### Results for crystals of space group Fm-3m: minimum direct gaps

Below: minimum direct gaps for 11 crystals of space group Fm-3m, as calculated with HSE06@PBE in GPAW. The calculations started from structures already relaxed with r2SCAN. The mean atomic mass in the table was not calculated in these runs. It follows from the formula.

```
crystal     minimum direct gap (eV)  mean atomic mass (u)
Li3Bi                          1.66                 57.45
Rb2PdCl6                       2.47                 54.45
Cs2AgBiCl6                     3.91                 79.54
Sr2HfPbO6                      4.30                 65.69
RbK2BiCl6                      4.90                 58.53
Sr2HfSnO6                      5.81                 56.84
Sr2HfSiO6                      6.20                 47.78
Sr2HfGeO6                      6.43                 52.24
NaSbF6                         7.72                 32.34
Rb2KInF6                       7.79                 43.88
NaPF6                          9.81                 20.99
```

NaPF6 came out with the largest minimum direct gap (9.81 eV), while Li3Bi had the smallest minimum direct gap (1.66 eV). A higher mean atomic mass tended to go with a smaller minimum direct gap in this table. One case ran the other way: RbK2BiCl6, with the higher mean atomic mass (58.53 u against 54.45 u for Rb2PdCl6), had a minimum direct gap of 4.90 eV, larger than the 2.47 eV of Rb2PdCl6. For Cs2AgBiCl6 and Li3Bi the tendency did not hold either. The mean atomic mass was 79.54 u for Cs2AgBiCl6 and 57.45 u for Li3Bi, so the mean atomic mass of Cs2AgBiCl6 was higher. The minimum direct gap was 3.91 eV for Cs2AgBiCl6 and 1.66 eV for Li3Bi, so the minimum direct gap of Cs2AgBiCl6 was larger. Similar mean atomic mass did not mean similar minimum direct gap here. For Li3Bi and Sr2HfSnO6 the mean atomic mass was 57.45 u and 56.84 u, while the minimum direct gap was 1.66 eV and 5.81 eV.